### Electron affinity and minimum direct gap in a set of films with (010) faces

Here we look at 11 films with (010) faces. Their electron affinity and minimum direct gap were calculated with r2SCAN in VASP 6.6.1 and are given in the table. The calculations start from structures that had already been relaxed with PBEsol.

| crystal | crystal structure | film | electron affinity (eV) | minimum direct gap (eV) |
|---|---|---|---|---|
| Li4BrCl3(010) | C2/m | 7.3 Å | 1.26 | 5.65 |
| LaYO3(010) | P2_1/m | 5.6 Å | 0.99 | 3.13 |
| ZnCd3Te4(010) | Cm | 6.8 Å | 3.32 | 2.39 |
| Al5InP6(010) | Cm | 17.6 Å | 4.46 | 1.85 |
| Ga2In3AsP4(010) | Imm2 | 4.1 Å | 3.65 | 1.56 |
| Al3SbAsP(010) | Cm | 8.2 Å | 4.26 | 1.52 |
| NbNO(010) | P2_1/c | 5.0 Å | 2.05 | 1.21 |
| CdHg2Te3(010) | Imm2 | 13.8 Å | 4.34 | 0.90 |
| In2SbAs(010) | Cm | 6.7 Å | 4.47 | 0.80 |
| IrSbTe(010) | Pca2_1 | 12.8 Å | 4.51 | 0.76 |
| AgAuSe2(010) | – | 8 Å, Ag at the surface | 4.28 | 0.36 |

Of the crystals in the table, IrSbTe(010) has the largest electron affinity, at 4.51 eV, and LaYO3(010) has the smallest electron affinity, at 0.99 eV. Crystals with a larger minimum direct gap mostly have a smaller electron affinity. Not every pair fits. Al5InP6(010) has a minimum direct gap of 1.85 eV and NbNO(010) one of 1.21 eV, so the minimum direct gap of Al5InP6(010) is larger, but the electron affinity of Al5InP6(010) is larger: 4.46 eV, compared with 2.05 eV for NbNO(010). In2SbAs(010) and AgAuSe2(010) are another exception: In2SbAs(010) has the larger minimum direct gap (0.80 eV against 0.36 eV), yet its electron affinity is larger, at 4.47 eV compared with 4.28 eV.